This table records the calculated maximum atomic spin moment and gap between filled and empty levels for 9 point defects in crystals that contain germanium. All calculations were done with PBE+D3(BJ) in VASP 6.6.1. The crystal structures had been relaxed beforehand with PBE.

| crystal | crystal structure | defect | max. spin moment of an atom (μB) | gap between filled and empty levels (eV) |
|---|---|---|---|---|
| Si5GeN8 | Pm | S-doped, cell of 28 atoms | 0.1 | 0.65 |
| Ge3N4 | I-43d | N vacancy, cell of 27 atoms | 0.1 | 0.00 |
| Ge2SiN4 | P2_1/m | C-doped, cell of 28 atoms | 0.4 | 0.47 |
| ZnCdGeSnO6 | R3 | Ge vacancy, cell of 39 atoms | 0.4 | 0.00 |
| SiGeO4 | C2 | 12.5% N | 0.5 | 0.93 |
| La3CuGeSe7 | P6_3 | Ge-on-Se antisite (site 1 of 3), cell of 24 atoms | 0.5 | 0.28 |
| Si3Ge3N8 | Cc | Si vacancy (site 1 of 3), cell of 27 atoms | 0.6 | 0.00 |
| Si2Ge3SnN8 | Pm | Ge vacancy (site 1 of 3), cell of 27 atoms | 0.7 | 0.04 |
| GeO2 | P3_121 | Ge vacancy, cell of 26 atoms | 0.8 | 0.28 |

In this table, the gap between filled and empty levels and the maximum atomic spin moment showed no clear relation.